Crystals of four elements, maximum atomic spin moment and volume per atom

Below are maximum atomic spin moment and volume per atom of 16 crystals of four elements, calculated with PBE+U using VASP. The mean atomic mass column is taken from the formula, not calculated.

```
crystal	structure	max. spin moment of an atom (μB)	mean atomic mass (u)	volume per atom (Å³)
NaLiFeF5	P-1	4.4	23	12.87
LiV2OF7	Cm	1.0	23	13.12
K3V3C2O12	P31m	0.8	24	12.56
Na2VNi3O8	Pc	1.2	29	11.87
MgZnCr3O8	P6_3mc	2.3	29	10.91
MgMn7Cr4O16	C2	4.6	31	11.37
CsKVF5	C2/m	1.9	40	18.24
Ba3Sr2Cr5O14	P-3m1	2.9	45	14.40
La3VGa5O14	P321	1.0	45	13.36
SrLa2Ni2O7	I4/mmm	1.4	50	12.78
Ba3NiIr2O9	P6_3/mmc	1.8	67	13.90
Tl2FeNiO4	C2/c	3.7	73	13.62
CoAg10Pb3O12	C2	3.0	75	14.99
EuY3Pd4Ge4	Pmmn	6.7	95	20.20
Eu3NiAgPd	P2_1/m	6.8	121	26.94
Gd2NiIr5C2	P4/mbm	6.9	136	14.28
```

A higher mean atomic mass usually goes with a larger volume per atom. Tl2FeNiO4 breaks the pattern relative to CsKVF5, with a higher mean atomic mass (73 u vs 40 u) but a smaller volume per atom (13.62 Å³ vs 18.24 Å³).

Averaged over the 11 crystals that contain oxygen, the volume per atom is 12.99 Å³, against 18.51 Å³ for the rest. The largest volume per atom belongs to Eu3NiAgPd (26.94 Å³) and the smallest to MgZnCr3O8 (10.91 Å³).

Whether every crystal here can actually be made is not something these calculations tell you. Some are purely hypothetical.